## Young's modulus and Poisson's ratio of crystals that contain phosphorus

The table gives calculated values for 13 crystals that contain phosphorus. It shows the Young's modulus and Poisson's ratio. We used PET-OMAD-S+D3(BJ) in UPET for all of them.

```
crystal,structure,Young's modulus (GPa),Poisson's ratio
Mg6P3Br2Cl,R32,45.33,0.356
In2AsP,P-4m2,72.89,0.311
AlIn2AsP2,P3m1,79.63,0.312
GaInAsP,Pmm2,82.92,0.301
Al3SbAsP,Imm2,85.31,0.299
Ga4In4As3P5,Amm2,86.70,0.295
Ga4In4AsP7,Pm,91.93,0.294
Al3Ga2InAs3P3,Cm,94.02,0.292
Al4As3P,Amm2,96.04,0.292
Al2AsP,P-4m2,98.73,0.293
Al2AsP,R3m,99.22,0.292
AlGa2P3,I-4m2,112.47,0.280
TaNb3P4,Cc,267.60,0.276
```

TaNb3P4 has the highest Young's modulus in the table, at 267.60 GPa. Mg6P3Br2Cl has the lowest Young's modulus, at 45.33 GPa. In most cases, a higher Poisson's ratio goes with a lower Young's modulus. There may be exceptions. The trend does not hold for Al2AsP (P-4m2) and Al3Ga2InAs3P3. Al2AsP (P-4m2) has a Poisson's ratio of 0.293 and Al3Ga2InAs3P3 one of 0.292. Still, the Young's modulus of Al2AsP (P-4m2) is higher: 98.73 GPa against 94.02 GPa. Some of these crystals exist only on paper. The calculations do not show whether all of them can be made.